Results for crystals of the CsCl type: lattice parameter a, density and maximum zone-centre phonon frequency without LO shift

For this table we calculated the lattice parameter a, density and maximum zone-centre phonon frequency without LO shift of 8 crystals of the CsCl type, using MACE-MPA-0 as implemented in MACE. No calculation was needed for the mean atomic mass, because it is set by the formula of each crystal.

| crystal | a (Å) | density (g/cm³) | mean atomic mass (u) | max. phonon at Γ, no LO shift (cm⁻¹) |
|---|---|---|---|---|
| ZnCu | 2.96 | 8.23 | 64 | 188.1 |
| AlIn | 3.52 | 5.38 | 71 | 148.0 |
| ZnAg | 3.18 | 8.94 | 87 | 140.5 |
| ErMg | 3.76 | 5.97 | 96 | 198.3 |
| MgTa | 3.33 | 9.20 | 103 | 286.6 |
| ZnAu | 3.19 | 13.48 | 131 | 124.6 |
| LuCd | 3.67 | 9.64 | 144 | 84.4 |
| LuHg | 3.65 | 12.86 | 188 | 60.5 |

At the upper end of the density range is ZnAu, with 13.48 g/cm³. At the lower end is AlIn, with 5.38 g/cm³. Crystals with a higher mean atomic mass tend to have a higher density as well, though not in every case.

One exception is AlIn. Its mean atomic mass is higher than that of ZnCu (71 u against 64 u), yet its density is lower (5.38 g/cm³ against 8.23 g/cm³). For AlIn, the volume per atom is 21.894 Å³, compared with 13.014 Å³ for ZnCu. This extra room more than makes up for the heavier atoms, so AlIn ends up the less dense crystal. Along ZnCu 8.23 g/cm³, ZnAg 8.94 g/cm³, ZnAu 13.48 g/cm³, where one element descends its group, the density climbs steadily from one member to the next.